Calculations with PBEsol in VASP 6.6.1 were carried out for 12 films with (100) faces that contain arsenic. The table gives the resulting mean nearest-neighbour distance, minimum direct gap, electron affinity and surface energy.

```
crystal	crystal structure	film	mean nearest-neighbour distance (Å)	minimum direct gap (eV)	electron affinity (eV)	surface energy (J/m²)
Ga2AsN(100)	Pmn2_1	3.6 Å	1.99	2.12	3.6	0.53
In3As2P(100)	I-4m2	4.3 Å	2.54	1.47	3.7	0.49
Ga3SbAs2(100)	Imm2	4.1 Å	2.44	1.47	3.8	0.51
Ga3AsP2(100)	Cmc2_1	17.5 Å	2.35	1.38	3.9	0.76
Al2Ga2InAs5(100)	I-4m2	4.1 Å	2.42	1.34	3.8	0.57
Ga3As2P(100)	Pmn2_1	7.9 Å	2.38	1.21	4.1	0.73
GaIn2AsP2(100)	Imm2	8.2 Å	2.45	1.18	4.0	0.64
BaZnAsF(100)	P4/nmm	6.3 Å	2.49	0.89	2.9	0.68
ScAlAsP(100)	Pmn2_1	6.1 Å	2.41	0.86	3.9	0.76
Al2InAs3(100)	I-4m2	6.2 Å	2.49	0.64	5.0	0.76
Ga5As4P(100)	Imm2	6.0 Å	2.40	0.44	4.9	0.77
Ga2AsP(100)	Pmn2_1	5.9 Å	2.37	0.24	5.0	0.82
```

Crystals with a larger electron affinity tend to have a higher surface energy as well. The tendency does not hold for Ga3SbAs2(100) and BaZnAsF(100). Although the electron affinity of Ga3SbAs2(100) is larger (3.8 eV, compared with 2.9 eV), its surface energy of 0.51 J/m² is lower than the 0.68 J/m² of BaZnAsF(100). Another exception concerns Ga3As2P(100) and Ga3AsP2(100). Of the two, Ga3As2P(100) has the larger electron affinity, 4.1 eV as opposed to 3.9 eV. Its surface energy, however, is lower than that of Ga3AsP2(100), at 0.73 J/m² against 0.76 J/m².